# Calculated electron affinity and band gap for a set of films with (11-20) faces

Below are 12 films with (11-20) faces with their electron affinity and band gap. The values were calculated with LDA, using VASP. The structures used here were relaxed beforehand with r2SCAN.

\begin{tabular}{lrrrr}
\hline
crystal & crystal structure & film & electron affinity (eV) & band gap (eV) \\
\hline
SiC(11-20) & wurtzite & 6.2 Å, H-capped & 2.14 & 3.270 \\
Li2S(11-20) & P6\_3/mmc & 7.8 Å & 2.04 & 3.207 \\
MgBe2As2(11-20) & P-3m1 & 3.8 Å & 3.83 & 1.704 \\
Zn2CdSe3(11-20) & P3m1 & 8.2 Å & 4.40 & 1.522 \\
HgGeS(11-20) & P3m1 & 5.3 Å & 4.54 & 1.040 \\
GaInAs2(11-20) & R3m & 8.3 Å & 4.24 & 0.925 \\
Al4SbAsP2(11-20) & R3m & 8.1 Å & 4.45 & 0.918 \\
Al2GaAs3(11-20) & P3m1 & 10.1 Å & 4.63 & 0.762 \\
Na2PtC2(11-20) & P-3m1 & 4.5 Å & 2.38 & 0.753 \\
AlGa2Sb2As(11-20) & P3m1 & 8.5 Å & 4.23 & 0.745 \\
Al2GaIn2P5(11-20) & R3m & 6.0 Å & 5.06 & 0.603 \\
B2PN(11-20) & R3m & 8.7 Å & 4.88 & 0.193 \\
\hline
\end{tabular}

The electron affinity is largest for Al2GaIn2P5(11-20) (5.06 eV) and smallest for Li2S(11-20) (2.04 eV). Crystals with a larger band gap mostly have a smaller electron affinity, though not without exceptions.

Zn2CdSe3(11-20) and Na2PtC2(11-20) go against this. The band gap of Zn2CdSe3(11-20) is larger (1.522 eV against 0.753 eV), but its electron affinity is larger (4.40 eV against 2.38 eV). Likewise, the band gap of HgGeS(11-20) is larger than that of AlGa2Sb2As(11-20) (1.040 eV and 0.745 eV), yet its electron affinity is larger, with 4.54 eV for HgGeS(11-20) and 4.23 eV for AlGa2Sb2As(11-20). Close in band gap (0.753 eV for Na2PtC2(11-20), 0.745 eV for AlGa2Sb2As(11-20)), the two differ clearly in electron affinity: 2.38 eV and 4.23 eV.